Net spin moment per atom and formation energy in a set of crystals that contain vanadium

Below are 6 crystals that contain vanadium. Their net spin moment per atom and formation energy come from r2SCAN calculations carried out in GPAW. The mean atomic mass was obtained from the chemical formula rather than from the calculations.

| crystal | mean atomic mass (u) | net moment per atom (μB) | formation energy (eV/atom) |
|---|---|---|---|
| Y3VO6 (P-62m) | 41.4 | 0.2 | -3.344 |
| VCrO4 (Cmcm) | 27.8 | 0.5 | -2.475 |
| Ti3VO8 (Cm) | 26.9 | 0.1 | -3.121 |
| TiTaV2O8 (Pm) | 38.2 | 0.2 | -2.921 |
| V4FeS8 (F-43m) | 39.7 | 0.8 | -1.080 |
| VCu3 (P6_3/mmc) | 60.4 | 0.6 | 0.161 |

Among these crystals, Ti3VO8 has the smallest net spin moment per atom, 0.1 μB, while that of V4FeS8 is largest, 0.8 μB. The formation energy and the net spin moment per atom tend to rise together: a higher formation energy usually means a larger net spin moment per atom. Ti3VO8 and Y3VO6 go against this tendency: Ti3VO8 has the higher formation energy (-3.121 eV/atom against -3.344 eV/atom), yet its net spin moment per atom, 0.1 μB, is smaller than that of Y3VO6, 0.2 μB.